The following table gives the calculated net spin moments per atom of 18 crystals that contain zirconium. The calculations were carried out with PBE in FLEUR MaX-R8.1. The column of mean atomic masses is derived from the formulae and does not depend on the calculations.

| crystal | structure | mean atomic mass (u) | net moment per atom (μB) |
|---|---|---|---|
| Zr2TiAl | R-3m | 64.32 | 0.00 |
| ZrMnO3 | R3c | 38.83 | 0.00 |
| Zr2TiZn | R-3m | 73.92 | 0.00 |
| Zr2TiGe | Heusler | 75.74 | 0.00 |
| Zr2VZn3 | R-3m | 71.59 | 0.10 |
| Zr2VRu3Si3 | Amm2 | 68.98 | 0.15 |
| Zr2HfVN4 | Pmm2 | 58.49 | 0.18 |
| Zr3VN4 | Cmmm | 47.58 | 0.18 |
| Zr2CrB2 | P4/mbm | 51.21 | 0.19 |
| Sr2ZrRuO6 | P4/mmm | 46.35 | 0.21 |
| BaZrNi10 | P6/mmm | 67.96 | 0.26 |
| ZrTiCrN3 | P3m1 | 38.85 | 0.36 |
| ZrVF6 | Fm-3m | 32.02 | 0.38 |
| ZrCrAgTe4 | P2/m | 108.78 | 0.42 |
| ZrCrAgSe4 | P2/m | 81.00 | 0.43 |
| ZrCrN2 | P-6m2 | 42.81 | 0.48 |
| Zr2Ti | P6_3/mmc | 76.77 | 0.52 |
| ZrCr3N4 | R-3m | 37.91 | 0.97 |

When the entries are compared, no systematic connection is found between the net spin moment per atom and the mean atomic mass.